This table lists the formation energy, elastic constant C33, elastic constant C44 and elastic constant C13 of 13 crystals of two elements. All values were calculated with MACE-MPA-0 in MACE.

| crystal | structure | formation energy (eV/atom) | C33 (GPa) | C44 (GPa) | C13 (GPa) |
|---|---|---|---|---|---|
| CuMo | R-3m | 0.352 | 326 | 52 | 130.9 |
| MnW3 | R-3m | 0.082 | 490 | 127 | 208.8 |
| Co7Cu | P4/mmm | 0.048 | 269 | 134 | 155.1 |
| TiAg3 | P4/mmm | 0.034 | 120 | 45 | 83.4 |
| Re3P | I-42m | -0.091 | 430 | 100 | 289.4 |
| AuSn | NiAs type | -0.182 | 112 | 16 | 56.0 |
| Li9Si4 | P6_3/mmc | -0.247 | 118 | 20 | 4.6 |
| CrSi2 | P6_222 | -0.316 | 425 | 145 | 136.0 |
| Al2Ni | I4/mmm | -0.381 | 196 | 97 | 124.4 |
| PtSb | NiAs type | -0.438 | 224 | 24 | 83.5 |
| NbPt3 | P6_3/mmc | -0.663 | 415 | 80 | 174.5 |
| ErP2 | P6/mmm | -0.714 | 228 | 38 | 48.6 |
| NbO2 | rutile | -2.591 | 293 | 70 | 190.9 |

In most cases a higher elastic constant C13 goes with a higher elastic constant C33. The tendency does not always hold. For NbO2 the elastic constant C13 is 190.9 GPa, for CrSi2 it is 136.0 GPa. The elastic constant C33 of NbO2 is 293 GPa, which is lower than the 425 GPa of CrSi2.